Band gaps of crystals that contain lead

Below, the table shows the band gaps of 10 crystals that contain lead, as we calculate them with SCAN in VASP 6.6.1. We first relax all structures with PBEsol and then carry out the calculations on them. The formula of each crystal fixes its mean atomic mass, so this column is not a result of the calculations.

```
crystal           band gap (eV)  mean atomic mass (u)
SiPbBi2 (R3m)             0.000                 163.3
Pb4TeSeS2 (C2/m)          0.616                 137.4
SnPb5Se3S3 (Cm)           0.277                 124.0
GePb2Se3 (P-3m1)          0.227                 120.7
SiPbAs2 (R3m)             0.000                  96.3
Ni3Pb2S2 (R-3m)           0.000                  93.5
CaPbO2 (Pmma)             1.525                  69.8
ZrTiPb2O6 (P4mm)          2.795                  64.9
LaTi2PbO6 (R32)           0.000                  53.8
Si3PbC4 (R3m)             0.000                  42.4
```

Taking the 3 crystals that contain oxygen as one group, we obtain a mean band gap of 1.440 eV. The other crystals give 0.160 eV. Sorting the crystals by band gap does not bring the mean atomic mass into any clear order.